The table lists 7 single layers with their density of states near the Fermi level and work function. All values come from WC calculations run in GPAW. The geometries were fixed in advance. They had been relaxed with PBE.

```
crystal    DOS within 0.2 eV of the Fermi level (states/eV per atom)  work function (eV)
NbSnSe2S2                                                      0.457               5.575
VSnSe2S2                                                       0.507               5.719
FeS                                                            0.499               4.880
TaNb2VS8                                                       0.570               5.510
NbSn3S8                                                        0.356               5.936
MoSnS4                                                         0.390               5.790
VSeS                                                           0.565               5.184
```

In the table, TaNb2VS8 has the highest density of states near the Fermi level. That value is 0.570 states/eV per atom. At the other end sits NbSn3S8, with 0.356 states/eV per atom. Put the density of states near the Fermi level next to the work function. Where the density of states near the Fermi level is higher, the work function is mostly smaller. Not every pair follows this. For TaNb2VS8, the density of states near the Fermi level is 0.570 states/eV per atom, above the 0.499 states/eV per atom of FeS. But the work function of TaNb2VS8 is 5.510 eV, which is larger than the 4.880 eV of FeS. Look at the 3 crystals that contain vanadium. On average their density of states near the Fermi level is 0.547 states/eV per atom. For the rest it is 0.425 states/eV per atom.